Crystals that contain cadmium: calculated band gaps

Below are 10 crystals that contain cadmium. Their band gaps come from PBEsol0 calculations carried out in the unnamed plane-wave code. The structures used here had first been relaxed with PBEsol. The formula alone fixes the mean atomic mass, so this column is not a calculated result.

| crystal | structure | band gap (eV) | mean atomic mass (u) |
|---|---|---|---|
| CdS | zinc blende | 2.680 | 72.2 |
| Cd4Hg2SeS5 | P3m1 | 1.727 | 90.8 |
| ZnCd2HgSe4 | Cm | 1.237 | 100.8 |
| Cd2SeS | P3m1 | 2.248 | 84.0 |
| Zn3CdSn2O8 | Pm | 2.936 | 48.1 |
| ZnCdO2 | P3m1 | 2.081 | 52.4 |
| Cd2HgS3 | P3m1 | 1.766 | 86.9 |
| Cd2HgSe2S | P3m1 | 1.173 | 102.6 |
| CdHg4Te4Se | R3m | 0.477 | 150.4 |
| Mg3CdTe4 | P-4m2 | 3.368 | 87.0 |

A higher mean atomic mass tends to go with a smaller band gap in this table. The tendency does not hold for Mg3CdTe4 and ZnCdO2. Although Mg3CdTe4 has the higher mean atomic mass, 87.0 u compared with 52.4 u, its band gap of 3.368 eV is larger than the 2.081 eV of ZnCdO2. Averaged over the 5 crystals that contain mercury, the band gap is 1.276 eV. For the remaining crystals the mean is 2.663 eV. Mg3CdTe4 has the largest band gap in the table, 3.368 eV, and CdHg4Te4Se the smallest, 0.477 eV. Although the mean atomic mass of Cd2HgS3 (86.9 u) is close to that of Mg3CdTe4 (87.0 u), their band gaps differ clearly: 1.766 eV against 3.368 eV.